Computed density of states near the Fermi level and net spin moment per atom for crystals of two elements

Calculated values of the density of states near the Fermi level and net spin moment per atom are reported for 8 crystals of two elements. FLEUR was used throughout, with LDA as the method. The structures used here were obtained from a preceding relaxation with PBEsol.

```
crystal,structure,DOS within 0.2 eV of the Fermi level (states/eV per atom),net moment per atom (μB)
GdCu,CsCl type,0.868,3.544
Fe3Au,Cu3Au type,1.065,1.892
Al2Fe5,R-3m,0.825,1.335
Mn3Sn,P6_3/mmc,1.508,1.075
HfFe2,cubic Laves,1.298,0.842
CoPt2,I4/mmm,0.996,0.834
Ni3Ag,Cmmm,1.526,0.351
Ce3Hg,I4/mmm,3.745,0.000
```

Crystals with a larger net spin moment per atom tend to have a lower density of states near the Fermi level. This tendency does not hold for Mn3Sn and CoPt2. Although Mn3Sn has the larger net spin moment per atom of the two (1.075 μB against 0.834 μB), its density of states near the Fermi level, 1.508 states/eV per atom, is higher than that of CoPt2, 0.996 states/eV per atom. Of all entries, Ce3Hg shows the highest density of states near the Fermi level (3.745 states/eV per atom) and Al2Fe5 the lowest (0.825 states/eV per atom).